Listed below are change in volume per atom, substitution energy and distance to the site's neighbours for 9 bismuth-doped crystals that contain selenium. None of the values is measured, since all come from PBE+D3(BJ) calculations in the unnamed code.

```
crystal    crystal structure                      defect  change in volume (%)  substitution energy (eV)  mean distance to neighbours (Å)
ZrSnSe2S2               P2/m  Bi-doped, cell of 24 atoms                 1.407                     1.050                           3.0329
NbWTe2Se2               P3m1  Bi-doped, cell of 24 atoms                 3.792                     3.323                           2.9144
Ga4Te3Se                P3m1  Bi-doped, cell of 32 atoms                 1.140                     1.493                           2.7020
Pt5Se8S2               P-3m1  Bi-doped, cell of 60 atoms                 1.224                     0.527                           2.7255
GaInTeSe                  Cm  Bi-doped, cell of 32 atoms                −0.404                     1.252                           2.8324
W2Te3Se                   Pm  Bi-doped, cell of 24 atoms                −0.395                     0.939                           2.9365
WMoSe4                  C2/m  Bi-doped, cell of 24 atoms                 5.131                     5.248                           2.7584
Mo2Te3Se                P3m1  Bi-doped, cell of 24 atoms                 1.210                     1.774                           2.8103
NbWSe4                 P-6m2  Bi-doped, cell of 24 atoms                 5.067                     3.940                           2.7823
```

The data show a tendency for the change in volume per atom and the substitution energy to move together. A crystal with a larger change in volume per atom mostly has a higher substitution energy. Bi-doped Pt5Se8S2 runs against this tendency when compared with Bi-doped GaInTeSe. Its change in volume per atom is larger, with 1.224 % as opposed to −0.404 %. Its substitution energy, however, is lower, with 0.527 eV as opposed to 1.252 eV. Only neutral defects are treated. The reference for the exchanged atoms is the pure elements.